**Table of maximum shift of a host atom and density of states near the Fermi level for point defects in crystals that contain tin**

In the table, 14 point defects in crystals that contain tin are given with their maximum shift of a host atom and density of states near the Fermi level, which were obtained from r2SCAN calculations in the unnamed plane-wave code.

| crystal | crystal structure | defect | max. shift of a host atom (Å) | DOS within 0.4 eV of the Fermi level (states/eV per atom) |
|---|---|---|---|---|
| Ge2Sn3 | R-3m | Ge-on-Sn antisite (next to 3 Ge and 1 Sn), cell of 30 atoms | 0.16 | 0.062 |
| Si4Sn3C3 | R3m | C-on-Si antisite (next to 4 Si), cell of 30 atoms | 0.35 | 0.210 |
| Pd5GeSn | P4/mmm | Pd vacancy (11-fold site), cell of 27 atoms | 0.08 | 0.238 |
| Cu3Sn | P6_3/mmc | Sn vacancy, cell of 23 atoms | 0.16 | 0.263 |
| Pt3Sn4 | R-3m | Pt vacancy (next to 1 Pt and 7 Sn), cell of 27 atoms | 0.16 | 0.348 |
| CuAu5Sn6 | R-3 | Au vacancy (site 3 of 3), cell of 23 atoms | 0.18 | 0.349 |
| PtSn4 | Ccce | Pt vacancy, cell of 29 atoms | 0.12 | 0.372 |
| AuPtSn8 | C222 | Au-on-Sn antisite (site 2 of 2), cell of 30 atoms | 0.24 | 0.388 |
| NiAg2Sn | P4/nmm | Ag-on-Sn antisite, cell of 32 atoms | 0.12 | 0.440 |
| CoAu5Sn6 | P-3m1 | Co interstitial, cell of 37 atoms | 0.14 | 0.450 |
| Ni4CuAuSn2 | R-3m | Au-on-Ni antisite (next to 1 Au, 3 Cu, 6 Ni and 4 Sn), cell of 32 atoms | 0.18 | 0.466 |
| Sn | fcc | H interstitial, cell of 28 atoms | 0.16 | 0.493 |
| TaSn2 | I4/mcm | Sn-on-Ta antisite, cell of 24 atoms | 0.19 | 0.517 |
| La2Ni2Sn | P4/mbm | Ni vacancy, cell of 29 atoms | 0.21 | 0.701 |

Of all crystals in the table, the Ge-on-Sn antisite in Ge2Sn3 has the lowest density of states near the Fermi level (0.062 states/eV per atom) and the Ni vacancy in La2Ni2Sn the highest (0.701 states/eV per atom). The density of states near the Fermi level cannot be told from the maximum shift of a host atom here, since no clear relation between the two is found.